## Mean nearest-neighbour distance and density of crystals of space group Cmm2

I ran PET-MAD-S 1.6 calculations in UPET for 20 crystals of space group Cmm2. The table gives their mean nearest-neighbour distance and density.

```
crystal      mean nearest-neighbour distance (Å)  density (g/cm³)
Zn3Cd3Se2C2                               2.2529            6.386
NbW2Mo                                    2.7332           14.097
Si3Ge2PbC2                                2.1088            5.622
Si2GeSnO8                                 1.8108            5.657
AlGa3As2P2                                2.3956            4.313
Si2Ge3Pb2C                                2.2731            6.378
Zr2TiTa5Si4                               2.6254           10.355
TaNbW2S8                                  2.3830            6.419
AlIn3P2N2                                 2.1620            5.123
YScAg2S4                                  2.5958            4.814
Si7Sn                                     2.3875            2.843
Zr3Ge2PbC2                                2.2706            6.165
W2S3O3                                    1.9676            4.316
Al3In5N8                                  2.0157            5.924
Cu3AsSe2S2                                2.3369            5.150
Zr2SiGeO8                                 1.8700            5.377
AlGa3P2N2                                 2.0745            4.426
Zn3Cd3C2S2                                2.2351            5.883
TiGe2SnO8                                 1.9073            5.928
WSiGe2O8                                  1.8430            7.040
```

The density ranges from 2.843 g/cm³ for Si7Sn to 14.097 g/cm³ for NbW2Mo. There is no clear link between density and mean nearest-neighbour distance among these crystals. 4 crystals in the table contain tungsten. Their mean density is 7.968 g/cm³, against 5.646 g/cm³ for the others.